The table below gives maximum atomic spin moment and gap between filled and empty levels for 14 point defects in crystals that contain sulfur, calculated with r2SCAN using VASP.

```
crystal     crystal structure                      defect  max. spin moment of an atom (μB)  gap between filled and empty levels (eV)
ZnAg2SiS4                  Pc  Cu-doped, cell of 32 atoms                             0.281                                      0.00
CuSbS2                   Pnma   V-doped, cell of 32 atoms                             2.081                                      0.00
InAg2BiS4              Pmn2_1  Sn-doped, cell of 32 atoms                             0.149                                      0.00
SiS2                    I-42d  Li-doped, cell of 24 atoms                             0.324                                      1.04
SrAlGaS4               P4/nbm  Sn-doped, cell of 28 atoms                             0.193                                      0.48
La3SO3                    R-3  Sb-doped, cell of 28 atoms                             0.035                                      0.11
KCSN                     Pbcm   O-doped, cell of 32 atoms                             0.303                                      1.89
Tl2SnAs2S6                P-3  Pb-doped, cell of 33 atoms                             0.074                                      0.00
HfS2                    I-42d                      25% Al                             0.297                                      0.94
ZnS                  wurtzite                    12.5% Cr                             3.651                                      0.00
NaLuS2                   R-3m  As-doped, cell of 28 atoms                             0.326                                      0.27
ZnAg2SnS4              Pmn2_1  Sb-doped, cell of 32 atoms                             0.240                                      0.31
RbLaS2                   R-3m  As-doped, cell of 28 atoms                             0.339                                      0.45
GeCS4                     I-4  Sb-doped, cell of 30 atoms                             0.140                                      0.47
```

The maximum atomic spin moment ranges from 0.035 μB for Sb-doped La3SO3 to 3.651 μB for ZnS with 12.5% Cr. Within this set, there is no clear link between gap between filled and empty levels and maximum atomic spin moment. Averaging the maximum atomic spin moment over the 3 crystals that contain zinc gives 1.391 μB. The same average over the other crystals gives 0.387 μB.